This brief records the electron affinity and band gap calculated for 12 films that contain oxygen. All values came from TASK calculations run in VASP. Structure relaxation had been done earlier with HSE06.

```
crystal          crystal structure    film  electron affinity (eV)  band gap (eV)
Sr3Al2O6(101)               I4/mmm   3.7 Å                    0.33            4.4
MgSiO3(110)                   Cmcm  10.3 Å                    0.50            5.6
MgGeO3(10-11)                  R-3   4.1 Å                    0.51            4.8
Sr2SnO4(110)                  Cmce  13.0 Å                    1.20            4.1
ZrGeO4(101)                 I4_1/a  13.3 Å                    1.41            4.8
GaSiO3(11-20)                P-31m   7.0 Å                    2.74            4.9
NbAlO4(010)               P2_12_12   9.9 Å                    3.30            3.4
SrGeTeO6(11-20)               P312  10.2 Å                    3.88            3.2
MoO2(111)                 fluorite   8.5 Å                    3.95            0.9
ZnMoO4(110)                   P2/c  10.8 Å                    5.21            3.2
SnO2(101)                   rutile  10.7 Å                    5.39            2.0
MgNiO3(0001)                   R-3   9.0 Å                    6.00            1.7
```

MgNiO3(0001) had the largest electron affinity, at 6.00 eV, and Sr3Al2O6(101) the smallest, at 0.33 eV. The band gap mostly fell as the electron affinity rose across the table. GaSiO3(11-20) (electron affinity 2.74 eV, band gap 4.9 eV) and Sr3Al2O6(101) (electron affinity 0.33 eV, band gap 4.4 eV) did not fit: the crystal with the larger electron affinity had the larger band gap. With an almost equal electron affinity, at 3.88 eV and 3.95 eV, SrGeTeO6(11-20) and MoO2(111) still differed in the band gap, at 3.2 eV and 0.9 eV.